The table below lists the formation energy, mean nearest-neighbour distance and density of 17 crystals of two elements, which I calculated with rSCAN in VASP.

```
crystal   structure  formation energy (eV/atom)  mean nearest-neighbour distance (Å)  density (g/cm³)
Ru3W       P6_3/mmc                     -0.0539                                 2.68           14.448
Mg3P     Cu3Au type                     -0.1513                                 2.97            2.322
MoGe2        P6_222                     -0.0639                                 2.65            8.876
SiPb          I-4m2                      0.6158                                 2.89            8.077
Pt7Si4        P-6m2                     -0.4056                                 2.44           14.258
TiRu      CsCl type                     -0.8314                                 2.66            8.579
VPt       CsCl type                     -0.3779                                 2.70           13.527
Hf3N4         Fd-3m                     -1.9756                                 2.10           10.751
BaSe      rock salt                     -2.3619                                 3.32            4.904
NiGe2      fluorite                     -0.1148                                 2.46            7.398
TaV           P-3m1                      0.3660                                 2.62           11.901
Mg3Bi    Cu3Au type                     -0.1092                                 3.24            4.856
VRu       CsCl type                     -0.2770                                 2.59            9.472
InN       NiAs type                      0.2360                                 2.35            8.248
Zn3Au    Cu3Au type                     -0.1206                                 2.76           10.985
Zr3N           R-3c                     -1.0627                                 2.26            6.564
NbW2         I4/mmm                     -0.0467                                 2.75           15.505
```

I obtain the highest formation energy for SiPb, with 0.6158 eV/atom, and the lowest for BaSe, with -2.3619 eV/atom. The density and the formation energy do not appear to be related in any clear way here. The density of BaSe (4.904 g/cm³) is close to that of Mg3Bi (4.856 g/cm³), whereas the formation energy is -2.3619 eV/atom for BaSe and -0.1092 eV/atom for Mg3Bi.